This entry lists 7 crystals that contain aluminium together with their basal-plane lattice thermal conductivity at 300 K, maximum zone-centre phonon frequency without LO shift and density, which I obtained from PBEsol calculations in the unnamed plane-wave code.

```
crystal      structure  basal-plane lattice thermal conductivity at 300 K (W/(m K))  max. phonon at Γ, no LO shift (cm⁻¹)  density (g/cm³)
Al5GaP6           P3m1                                                           54                                475.68              2.6
ScAl5N6           P3m1                                                          130                                828.51              3.3
Al7Sb6As           R3m                                                           27                                352.23              4.2
Al4CdAs4Se         R3m                                                           16                                381.55              4.2
Al3GaIn2As6       P3m1                                                           19                                367.40              4.7
AlIn3As2P2         R3m                                                           21                                420.77              4.8
AlGaIn2As4       P-4m2                                                           17                                351.44              5.1
```

Of all entries, AlGaIn2As4 comes out with the highest density (5.1 g/cm³), while Al5GaP6 has the lowest (2.6 g/cm³). On the whole, the density is lower where the maximum zone-centre phonon frequency without LO shift is higher. An exception I find is AlIn3As2P2, whose maximum zone-centre phonon frequency without LO shift (420.77 cm⁻¹) is higher than that of Al7Sb6As (352.23 cm⁻¹) while its density (4.8 g/cm³) is higher than that of Al7Sb6As (4.2 g/cm³). The 3 crystals that contain indium have a mean density of 4.9 g/cm³, the others one of 3.6 g/cm³.